### Calculated outward shift of the neighbours, maximum shift of a host atom, maximum gap near the Fermi level and maximum atomic spin moment of point defects in crystals that contain lithium

The following table contains calculated values of the outward shift of the neighbours, maximum shift of a host atom, maximum gap near the Fermi level and maximum atomic spin moment for 8 point defects in crystals that contain lithium. The calculations were carried out in VASP with PBE.

| crystal | crystal structure | defect | mean outward shift of neighbours (Å) | max. shift of a host atom (Å) | max. gap near the Fermi level (eV) | max. spin moment of an atom (μB) |
|---|---|---|---|---|---|---|
| Li4TiO4 | Cmcm | Ti vacancy, cell of 35 atoms | 0.34 | 0.41 | 3.49 | 0.7 |
| Li2NiW2O8 | P-1 | W vacancy, cell of 25 atoms | 0.29 | 0.46 | 0.35 | 0.8 |
| Li2TaSbO6 | R-3 | Ta vacancy, cell of 39 atoms | 0.21 | 0.77 | 2.57 | 0.5 |
| LiTaO3 | Cmcm | Li vacancy, cell of 29 atoms | 0.17 | 0.28 | 3.70 | 0.1 |
| Li8SeS3 | Pm-3m | Li-on-Se antisite, cell of 48 atoms | 0.14 | 0.14 | 1.24 | 0.0 |
| Li2VAlO4 | P2/m | V vacancy, cell of 31 atoms | 0.14 | 0.19 | 1.57 | 1.2 |
| Li3SbTe4 | P-43m | Te-on-Sb antisite, cell of 32 atoms | 0.07 | 0.07 | 0.53 | 0.1 |
| LiF | rock salt | F vacancy, cell of 31 atoms | 0.04 | 0.04 | 5.78 | 0.0 |

In this set, the maximum shift of a host atom is largest for the Ta vacancy in Li2TaSbO6 and smallest for the F vacancy in LiF, with values of 0.77 Å and 0.04 Å. As a rule, the crystals with the larger maximum shift of a host atom are also those with the larger outward shift of the neighbours. An exception is found in the Ta vacancy in Li2TaSbO6 and the Ti vacancy in Li4TiO4: the Ta vacancy in Li2TaSbO6 has the larger maximum shift of a host atom of the two (0.77 Å against 0.41 Å), yet its outward shift of the neighbours is smaller than that of the Ti vacancy in Li4TiO4 (0.21 Å against 0.34 Å).